### Mean nearest-neighbour distance and bulk modulus across crystals of space group Imm2 that contain arsenic

Computed with PBEsol (VASP): mean nearest-neighbour distance and bulk modulus for 10 crystals of space group Imm2 that contain arsenic.

```
crystal     mean nearest-neighbour distance (Å)  bulk modulus (GPa)
Al2GaAsP2                                 2.385               80.99
Al5As2P3                                  2.387               80.01
Al3In2AsP4                                2.409               75.59
AlGa4As4P                                 2.416               73.02
Al3GaInAs5                                2.478               68.21
Al3SbAs2                                  2.492               65.07
In2BSbAs2                                 2.306               64.01
GaIn2SbAs2                                2.550               54.43
Ga2InSb2As                                2.553               53.05
In5Sb3As2                                 2.697               47.10
```

Where the bulk modulus is higher, the mean nearest-neighbour distance is mostly smaller. An exception: Al3In2AsP4 has a higher bulk modulus than In2BSbAs2 (75.59 GPa, 64.01 GPa), and still its mean nearest-neighbour distance is larger (2.409 Å, 2.306 Å). The mean nearest-neighbour distance ranges from 2.306 Å for In2BSbAs2 to 2.697 Å for In5Sb3As2.